I calculated volume per atom, Fermi velocity, density and maximum atomic spin moment for 12 crystals that contain nitrogen with PBEsol, using SIESTA. The results are collected in the table below.

```json
[
  {"crystal": "Mn2HN", "structure": "R-3m", "volume per atom (Å³)": 7.36, "mean Fermi velocity (×10⁵ m/s)": 3.0, "density (g/cm³)": 7.04, "max. spin moment of an atom (μB)": 1.800},
  {"crystal": "CrN", "structure": "rock salt", "volume per atom (Å³)": 8.53, "mean Fermi velocity (×10⁵ m/s)": 2.3, "density (g/cm³)": 6.42, "max. spin moment of an atom (μB)": 2.148},
  {"crystal": "TiCrN2", "structure": "P4/mmm", "volume per atom (Å³)": 9.01, "mean Fermi velocity (×10⁵ m/s)": 5.2, "density (g/cm³)": 5.89, "max. spin moment of an atom (μB)": 2.276},
  {"crystal": "CrMoN2", "structure": "P4/mmm", "volume per atom (Å³)": 9.38, "mean Fermi velocity (×10⁵ m/s)": 3.8, "density (g/cm³)": 7.79, "max. spin moment of an atom (μB)": 2.317},
  {"crystal": "TiN", "structure": "WC type", "volume per atom (Å³)": 9.62, "mean Fermi velocity (×10⁵ m/s)": 2.7, "density (g/cm³)": 5.34, "max. spin moment of an atom (μB)": 0.402},
  {"crystal": "TaCrN2", "structure": "P4/mmm", "volume per atom (Å³)": 9.73, "mean Fermi velocity (×10⁵ m/s)": 6.4, "density (g/cm³)": 11.13, "max. spin moment of an atom (μB)": 2.497},
  {"crystal": "ZrCrN2", "structure": "P-6m2", "volume per atom (Å³)": 9.99, "mean Fermi velocity (×10⁵ m/s)": 1.8, "density (g/cm³)": 7.12, "max. spin moment of an atom (μB)": 1.610},
  {"crystal": "ZrCrN2", "structure": "R-3m", "volume per atom (Å³)": 10.09, "mean Fermi velocity (×10⁵ m/s)": 6.4, "density (g/cm³)": 7.04, "max. spin moment of an atom (μB)": 2.058},
  {"crystal": "HfCrN2", "structure": "P4/mmm", "volume per atom (Å³)": 10.36, "mean Fermi velocity (×10⁵ m/s)": 6.1, "density (g/cm³)": 10.36, "max. spin moment of an atom (μB)": 2.666},
  {"crystal": "AlRuN2", "structure": "P-4m2", "volume per atom (Å³)": 10.84, "mean Fermi velocity (×10⁵ m/s)": 2.6, "density (g/cm³)": 5.97, "max. spin moment of an atom (μB)": 0.435},
  {"crystal": "VAlN2", "structure": "P-4m2", "volume per atom (Å³)": 10.94, "mean Fermi velocity (×10⁵ m/s)": 1.7, "density (g/cm³)": 4.02, "max. spin moment of an atom (μB)": 1.636},
  {"crystal": "NbCrN2", "structure": "P3m1", "volume per atom (Å³)": 11.50, "mean Fermi velocity (×10⁵ m/s)": 3.5, "density (g/cm³)": 6.24, "max. spin moment of an atom (μB)": 1.535}
]
```

I find the largest maximum atomic spin moment for HfCrN2 (2.666 μB) and the smallest for TiN (0.402 μB). On the whole, a higher density goes with a larger maximum atomic spin moment in this table. An exception is ZrCrN2 (P-6m2): its density (7.12 g/cm³) is higher than that of TiCrN2 (5.89 g/cm³), yet its maximum atomic spin moment (1.610 μB) is smaller than that of TiCrN2 (2.276 μB). A pair with similar density but distinct maximum atomic spin moment is TiCrN2 (5.89 g/cm³, 2.276 μB) and AlRuN2 (5.97 g/cm³, 0.435 μB). For the 8 crystals that contain chromium, the maximum atomic spin moment averages 2.138 μB. For all other crystals in the table it averages 1.068 μB.